Computed shear modulus and volume per atom of selected crystals that contain magnesium

Listed here are 12 crystals that contain magnesium with their shear modulus and volume per atom. The values were calculated with MEAM, using LAMMPS 22 Jul 2025. Mean atomic masses are derived from the formulae, not from the calculations.

```
crystal  structure  shear modulus (GPa)  mean atomic mass (u)  volume per atom (Å³)
YMg          P-6m2                 20.9                    57                28.481
LiMg7        Im-3m                 17.7                    22                22.455
LiMg2        P-3m1                 10.8                    19                22.342
LiMg3        Fm-3m                 14.1                    20                22.033
LiMg2        P-6m2                  9.2                    19                21.712
LiMg2     P6_3/mmc                  9.5                    19                21.671
Li7Mg        Im-3m                  3.2                     9                20.697
Mg5Al3        Amm2                 20.4                    25                20.682
Li5Mg3        Cmmm                 11.1                    13                20.049
LiMg     CsCl type                 14.4                    16                19.773
MgAl4         C2/m                 24.7                    26                17.775
MgAl7         R-3m                 27.9                    27                17.300
```

Crystals with a higher mean atomic mass tend to have a higher shear modulus as well, although the relation is not strict. The tendency does not hold for LiMg2 (P-6m2) and Li5Mg3. With a mean atomic mass of 19 u, LiMg2 (P-6m2) exceeds Li5Mg3 (13 u), while its shear modulus of 9.2 GPa is lower than the 11.1 GPa of Li5Mg3. No crystal in the table exceeds the shear modulus of MgAl7, which is 27.9 GPa, and none falls below that of Li7Mg, which is 3.2 GPa.